A table of crystals that contain yttrium: Debye temperature, Young's modulus and maximum zone-centre phonon frequency without LO shift

Using LDA in SIESTA, we calculated the Debye temperature, Young's modulus and maximum zone-centre phonon frequency without LO shift of 8 crystals that contain yttrium, and the results are collected in the table below. The mean atomic mass is given by the formula of each crystal, not by the calculations.

```
crystal               elastic Debye temperature (K)  Young's modulus (GPa)  mean atomic mass (u)  max. phonon at Γ, no LO shift (cm⁻¹)
YPtBi (half-Heusler)                          237.2                  125.2                 164.3                                 168.8
YRh (CsCl type)                               273.7                  108.6                  95.9                                 150.9
LiYTe2 (R-3m)                                 235.1                   61.4                  87.8                                 238.2
LiYCu4 (F-43m)                                337.6                  110.3                  58.3                                 357.0
Y2GaInN4 (P2/m)                               461.6                  190.2                  52.3                                 611.7
YN (rock salt)                                643.4                  326.6                  51.5                                 197.6
YSc2InN4 (I-4m2)                              674.5                  324.4                  43.7                                 521.8
YScN2 (P4/mmm)                                743.7                  354.7                  40.5                                 535.1
```

Of all the crystals here, YScN2 has the highest Debye temperature, at 743.7 K, and LiYTe2 the lowest Debye temperature, at 235.1 K. On the whole, crystals with a higher mean atomic mass have a lower Debye temperature, though the rule is not strict.

One pair that breaks the pattern is YPtBi and LiYTe2. Although YPtBi has a higher mean atomic mass (164.3 u, compared with 87.8 u for LiYTe2), its Debye temperature is higher (237.2 K, compared with 235.1 K). If the table is split in two, the 4 crystals that contain nitrogen average 630.8 K in Debye temperature, while the remaining ones average 270.9 K.